Maximum zone-centre phonon frequency without LO shift, Debye temperature and mean nearest-neighbour distance across crystals that contain magnesium

The table below lists maximum zone-centre phonon frequency without LO shift, Debye temperature and mean nearest-neighbour distance for 7 crystals that contain magnesium. These are calculated values, obtained with PET-MAD-S 1.6+D3(BJ) using UPET.

\begin{tabular}{lrrr}
\hline
crystal & max. phonon at Γ, no LO shift (cm⁻¹) & elastic Debye temperature (K) & mean nearest-neighbour distance (Å) \\
\hline
Mg3WO6 (R-3) & 866.9 & 549.19 & 1.939 \\
Mg2Cd2SeS3 (Pmm2) & 361.9 & 247.69 & 2.492 \\
Mg3HgSe2S2 (Pmm2) & 370.1 & 236.90 & 2.495 \\
Mg6Te4SeS (C222) & 329.0 & 222.76 & 2.636 \\
Mg2HgTe2Se (Imm2) & 296.2 & 168.37 & 2.701 \\
Mg4HgTe5 (Imm2) & 282.6 & 167.70 & 2.781 \\
MgZnCd4Te6 (Cm) & 266.2 & 165.64 & 2.747 \\
\hline
\end{tabular}

Crystals with a higher maximum zone-centre phonon frequency without LO shift tend to have a higher Debye temperature as well, though this is a tendency rather than a strict rule. Mg3HgSe2S2 goes against this. Its maximum zone-centre phonon frequency without LO shift is higher than that of Mg2Cd2SeS3 (370.1 cm⁻¹ against 361.9 cm⁻¹), yet its Debye temperature is lower (236.90 K against 247.69 K).

The highest Debye temperature in the table belongs to Mg3WO6 (549.19 K), and the lowest to MgZnCd4Te6 (165.64 K). The mean Debye temperature is 181.12 K for the 4 crystals that contain tellurium and 344.59 K for all the others.